Listed below are 9 films with (001) faces that contain silicon. Their surface energy, ionisation energy, electron affinity and mean nearest-neighbour distance were calculated in Quantum ESPRESSO 7.5 with PBEsol.

| crystal | crystal structure | film | surface energy (J/m²) | ionisation energy (eV) | electron affinity (eV) | mean nearest-neighbour distance (Å) |
|---|---|---|---|---|---|---|
| SiO2(001) | rutile | 8.0 Å | 2.8 | 6.77 | 4.21 | 1.70 |
| SiGeN2O(001) | P2_1 | 9.6 Å | 1.6 | 6.52 | 3.84 | 1.70 |
| BaSiN2(001) | Cmce | 11.3 Å | 1.5 | 3.32 | 1.25 | 1.96 |
| PdRuSi2(001) | P2_1 | 4.7 Å | 1.4 | 4.85 | 4.76 | 2.41 |
| NaScSi2O6(001) | C2/c | 5.1 Å | 1.3 | 5.92 | 3.14 | 1.71 |
| TiSiO4(001) | P2/c | 4.5 Å | 1.3 | 5.90 | 4.40 | 1.76 |
| MgSiO3(001) | C2/c | 7.4 Å | 1.3 | 5.94 | 2.84 | 1.70 |
| CaMgSi(001) | Pnma | 16.5 Å | 1.0 | 2.61 | 2.53 | 2.79 |
| ZnSiO3(001) | C2/m | 11.0 Å | 0.8 | 7.65 | 4.73 | 1.77 |

Crystals with a larger mean nearest-neighbour distance mostly have a lower ionisation energy. Against the trend, ZnSiO3(001) has a larger mean nearest-neighbour distance than MgSiO3(001), 1.77 Å against 1.70 Å, while its ionisation energy of 7.65 eV is higher than the 5.94 eV of MgSiO3(001). The highest ionisation energy belongs to ZnSiO3(001) at 7.65 eV, the lowest ionisation energy to CaMgSi(001) at 2.61 eV.